The distance to the site's neighbours and substitution energy of 9 bromine-doped crystals were calculated with SevenNet-0. The program was SevenNet 0.13.0. The results are in the table.

| crystal | crystal structure | defect | mean distance to neighbours (Å) | substitution energy (eV) |
|---|---|---|---|---|
| ZrTi3O8 | C222 | Br-doped, cell of 36 atoms | 2.549 | 3.97 |
| PbO2 | P4_2/mnm | Br-doped, cell of 24 atoms | 2.716 | 1.44 |
| Zr2As3Se | P4mm | Br-doped, cell of 24 atoms | 2.942 | 0.57 |
| LaCl3 | P6_3/m | Br-doped, cell of 24 atoms | 3.393 | 0.50 |
| GaP | zinc blende | Br-doped, cell of 32 atoms | 2.765 | 0.11 |
| PdTe2 | CdI2 type | Br-doped, cell of 27 atoms | 3.033 | -0.15 |
| Bi3SbTe3Se3 | – | Br-doped, sheet, cell of 20 atoms | 3.086 | -0.54 |
| Th2SeN2 | I4/mmm | Br-doped, cell of 25 atoms | 3.786 | -0.79 |
| ZnHgTeSe | P3m1 | Br-doped, cell of 36 atoms | 3.013 | -0.81 |

The substitution energy ranges from -0.81 eV for Br-doped ZnHgTeSe to 3.97 eV for Br-doped ZrTi3O8. Sort the crystals by substitution energy. The distance to the site's neighbours then mostly falls. So a higher substitution energy tends to mean a smaller distance to the site's neighbours. Br-doped LaCl3 has a higher substitution energy than Br-doped ZnHgTeSe (0.50 eV against -0.81 eV). Yet its distance to the site's neighbours is larger: 3.393 Å against 3.013 Å. The mean substitution energy is -0.39 eV for the 4 crystals that contain selenium. For the others it is 1.17 eV. Each defect is neutral. Its energy assumes that atoms are exchanged with the pure elements.